Calculated band gap and ionisation energy of films with (010) faces

The table covers 11 films with (010) faces. Its columns give the band gap and ionisation energy, as calculated with HSE06@PBE in GPAW. The calculations used structures relaxed beforehand with PBEsol.

| crystal | crystal structure | film | band gap (eV) | ionisation energy (eV) |
|---|---|---|---|---|
| CaPbF4(010) | P2_1/m | 3.8 Å | 6.5 | 8.1 |
| Mg2ZnO3(010) | Immm | 8.5 Å | 4.2 | 6.4 |
| LaLuY2O6(010) | – | 8 Å, Lu at the surface | 4.1 | 5.8 |
| MgZnO2(010) | – | 11 Å, Mg at the surface | 3.5 | 6.7 |
| Zn2CdHgS4(010) | Cm | 5.9 Å | 3.0 | 6.7 |
| SrSnO2(010) | P2_1/m | 4.4 Å | 3.0 | 5.1 |
| NaLiS2(010) | C2/m | 11.4 Å | 2.2 | 5.4 |
| AlGaInP3(010) | Imm2 | 9.9 Å | 1.6 | 5.8 |
| SnPb2TeSe2(010) | Imm2 | 6.2 Å | 1.2 | 4.3 |
| AlIn2As3(010) | Imm2 | 6.3 Å | 1.0 | 5.3 |
| Ge5Te4S(010) | Cm | 6.1 Å | 0.8 | 4.9 |

Most crystals with a larger band gap also show a higher ionisation energy. The tendency does not hold for LaLuY2O6(010) and Zn2CdHgS4(010). The band gap of LaLuY2O6(010) is larger: 4.1 eV against 3.0 eV. But its ionisation energy is lower: 5.8 eV against 6.7 eV. The band gap of SrSnO2(010), 3.0 eV, is larger than the 1.6 eV of AlGaInP3(010). Even so, the ionisation energy of SrSnO2(010) is lower, at 5.1 eV compared with 5.8 eV for AlGaInP3(010). This is also an exception.